Films that contain oxygen: ionisation energy, electron affinity and minimum direct gap

8 films that contain oxygen, ionisation energy, electron affinity and minimum direct gap. All values calculated with revPBE in Quantum ESPRESSO 7.5. The calculations use structures relaxed earlier with PBEsol.

| crystal | crystal structure | film | ionisation energy (eV) | electron affinity (eV) | minimum direct gap (eV) |
|---|---|---|---|---|---|
| SiO2(100) | – | 10 Å, O at the surface | 8.4 | 3.7 | 4.7 |
| YVO4(110) | I4_1/amd | 10.1 Å | 7.4 | 4.6 | 2.8 |
| In2O3(0001) | R-3c | 7.3 Å | 6.6 | 4.8 | 1.8 |
| AlHO2(010) | Pnma | 7.1 Å | 6.4 | 2.3 | 4.0 |
| LaTaO4(110) | C2/m | 7.7 Å | 6.0 | 1.7 | 4.4 |
| HfO2(100) | P4_2/nmc | 7.1 Å | 5.6 | 1.7 | 3.9 |
| Ta2O5(010) | Pmmn | 19.5 Å | 5.5 | 4.4 | 2.0 |
| ZnCdO2(010) | Pmc2_1 | 18.0 Å | 5.4 | 5.0 | 0.4 |

Electron affinity and minimum direct gap tend to move in opposite directions: where electron affinity is larger, minimum direct gap is mostly smaller. One exception: SiO2(100), with electron affinity 3.7 eV, has a minimum direct gap of 4.7 eV, while HfO2(100), with electron affinity 1.7 eV, has 3.9 eV. So SiO2(100) has the larger electron affinity but its minimum direct gap is larger.